Calculated maximum gap near the Fermi level and defect formation energy for point defects in crystals that contain tin

The table below lists the maximum gap near the Fermi level and defect formation energy of 11 point defects in crystals that contain tin, calculated with r2SCAN+D3(BJ) in GPAW 26.7.0.

\begin{tabular}{lrrrr}
\hline
crystal & crystal structure & defect & max. gap near the Fermi level (eV) & defect formation energy (eV) \\
\hline
SnS2 & CdI2 type & Li interstitial, cell of 28 atoms & 1.8 & -1.6 \\
Sn4SeS7 & Cm & Se-on-Sn antisite (site 4 of 4), cell of 24 atoms & 1.1 & 2.5 \\
ZrSnSeS3 & P3m1 & S vacancy (site 2 of 3), cell of 23 atoms & 0.7 & 2.1 \\
Hf2SnS6 & P-3m1 & Sn-on-S antisite (site 3 of 3), cell of 36 atoms & 0.7 & 4.6 \\
PtSnS4 & P-3m1 & Pt vacancy, cell of 23 atoms & 0.6 & 4.1 \\
Hf2Sn2Se5S3 & P3m1 & Hf interstitial, cell of 37 atoms & 0.5 & -2.1 \\
SnSe2 & CdI2 type & Cu interstitial, cell of 28 atoms & 0.5 & 0.6 \\
HfSnS4 & P-3m1 & Sn-on-S antisite (next to 3 Sn), cell of 24 atoms & 0.5 & 2.7 \\
GeSnSe3S & P3m1 & Sn-on-Ge antisite, cell of 24 atoms & 0.4 & -0.7 \\
Pt2SnSe3S3 & P3m1 & Sn interstitial, cell of 37 atoms & 0.3 & 1.3 \\
GeSnS4 & P3m1 & Sn vacancy, cell of 23 atoms & 0.3 & 3.9 \\
\hline
\end{tabular}

Comparing the columns for defect formation energy and maximum gap near the Fermi level reveals no consistent trend.